**Formation energy and mean nearest-neighbour distance for a set of crystals of space group C2/m**

Below are calculated values of the formation energy and mean nearest-neighbour distance for 13 crystals of space group C2/m. The method is PBEsol, and the program is VASP 6.6.1. The mean atomic mass is not a result of the calculations. It follows from the formula.

| crystal | mean atomic mass (u) | formation energy (eV/atom) | mean nearest-neighbour distance (Å) |
|---|---|---|---|
| InB2N3 | 29.7 | −0.4380 | 1.56 |
| In3Cu5O4 | 60.5 | −0.4313 | 1.98 |
| Mg3ZnF8 | 24.2 | −3.2510 | 1.99 |
| Ti4CN3 | 30.7 | −1.7197 | 2.11 |
| MgZnCdO3 | 41.7 | −1.7013 | 2.11 |
| Zr8SiCN6 | 53.4 | −1.4362 | 2.29 |
| LaCoAs3 | 84.5 | −0.3490 | 2.42 |
| TaP2 | 81.0 | −0.7700 | 2.44 |
| WSe3 | 105.2 | −0.0737 | 2.47 |
| LaCoSb3 | 112.6 | −0.4290 | 2.57 |
| Nb2W5 | 157.9 | −0.0673 | 2.75 |
| Zn3Sn2Te5 | 107.2 | −0.1946 | 2.85 |
| Sn6TeSe2S3 | 91.2 | −0.4122 | 2.88 |

At the top of the range in mean nearest-neighbour distance stands Sn6TeSe2S3, with 2.88 Å. At the bottom stands InB2N3, with 1.56 Å. The table shows a link between the two properties. A higher mean atomic mass mostly comes with a larger mean nearest-neighbour distance. The tendency fails for LaCoSb3 and Sn6TeSe2S3. Of the two, LaCoSb3 has the higher mean atomic mass, with 112.6 u against 91.2 u. But the mean nearest-neighbour distance of LaCoSb3 is smaller: 2.57 Å against 2.88 Å.

A calculated crystal is not necessarily one that can be made. These calculations do not decide this. Some of the crystals here are known only on paper.